### Calculated band gap and interlayer binding energy of sheets that contain bromine

The band gap and interlayer binding energy of 11 sheets that contain bromine are collected here. Each value is the result of a calculation with PBE+D3(BJ) in GPAW 26.7.0.

| crystal | form | band gap (eV) | binding energy of the two layers (J/m²) |
|---|---|---|---|
| Zn2PBr | turned 180°, Br over P | 0.16 | 0.204 |
| PtBrCl | parallel, Br over Cl | 0.00 | 0.235 |
| GaCBr | parallel, Br over Br | 0.00 | 0.214 |
| ZrAsBr | parallel, As over As | 0.98 | 0.368 |
| ZrBrN | parallel, Br over N | 1.56 | 0.303 |
| NiBrCl | turned 180°, Cl over Ni | 0.47 | 0.233 |
| ZrTiBr2 | parallel, Br over Ti | 0.00 | 0.368 |
| Hf2IBrN2 | parallel, I over Hf | 0.65 | 0.324 |
| NbBrN | turned 180°, Br over Br | 0.00 | 0.484 |
| NiBr2 | turned 180°, Br over a deeper Br | 0.72 | 0.241 |
| VAsBr | parallel, As over Br | 0.00 | 0.388 |

The 3 crystals that contain zirconium have a mean band gap of 0.85 eV. For the others, the mean is 0.25 eV. Knowing the band gap of a crystal here says little about its interlayer binding energy.